Using VASP and PBEsol, we determined the longitudinal speed of sound and elastic constant C44 of 12 crystals that contain magnesium. The table summarizes these results.

```
crystal,structure,longitudinal speed of sound (km/s),C44 (GPa)
MgSn3S4,Pm-3m,4.8,19
RbMgSb,P4/nmm,3.3,10
Mg2Zn2TeS3,P3m1,4.8,16
NaMgF3,cubic perovskite,6.9,37
MgZn2HgS4,P3m1,4.5,17
MgCd2Te2S,I-4m2,3.6,17
MgZnPI,P3m1,3.5,6
LaMg2Ag,Heusler,3.7,20
Mg3HgSe4,P-43m,3.9,22
Mg4SiGeO8,P3m1,7.6,71
MgCo3C,Pm-3m,7.5,103
LaMgNO,P4/mmm,6.4,83
```

The highest longitudinal speed of sound in the table was found for Mg4SiGeO8, at 7.6 km/s, and the lowest for RbMgSb, at 3.3 km/s. The data showed a general tendency for the elastic constant C44 to be higher where the longitudinal speed of sound was higher. One deviation concerned Mg2Zn2TeS3 and LaMg2Ag. Although Mg2Zn2TeS3 had the higher longitudinal speed of sound, with 4.8 km/s against 3.7 km/s, its elastic constant C44 (16 GPa) was lower than that of LaMg2Ag (20 GPa).

Whether every crystal considered here can be synthesised was not addressed by these calculations, and some of them are known only in theory.